### Table of ionisation energy, electron affinity and minimum direct gap for films with (110) faces

The table below lists the ionisation energy, electron affinity and minimum direct gap of 9 films with (110) faces, all calculated with HSE06@PBE in GPAW. The crystal structures were relaxed with PBEsol beforehand.

```
crystal       crystal structure                    film  ionisation energy (eV)  electron affinity (eV)  minimum direct gap (eV)
BAs(110)            zinc blende                   6.7 Å                   5.614                   4.421                      2.4
PbSe(110)                     –  9 Å, Pb at the surface                   5.104                   3.500                      1.6
MgCdTe2(110)              I-42d                   6.9 Å                   5.922                   3.314                      2.7
NaAgCl2(110)             P4/mmm                  11.0 Å                   6.207                   3.202                      4.3
K3Sb(110)                 Fm-3m                   8.9 Å                   3.121                   2.486                      0.7
Al2O3(110)                 C2/m                  11.3 Å                   6.857                   2.399                      4.5
SrSe(110)             rock salt                  15.4 Å                   4.712                   1.959                      2.8
NaF(110)              rock salt                   9.8 Å                   8.084                   1.122                      7.0
BaSrF4(110)                   –  8 Å, Ba at the surface                   7.861                   0.656                      7.3
```

- Minimum direct gap and ionisation energy tend to move together here. The crystals with a larger minimum direct gap mostly show a higher ionisation energy.
- This does not hold for SrSe(110) and BAs(110), though: the minimum direct gap of SrSe(110) is larger (2.8 eV compared with 2.4 eV), yet its ionisation energy is lower than that of BAs(110) (4.712 eV compared with 5.614 eV).
- Of all the crystals here, K3Sb(110) has the smallest minimum direct gap, 0.7 eV, and BaSrF4(110) the largest, 7.3 eV.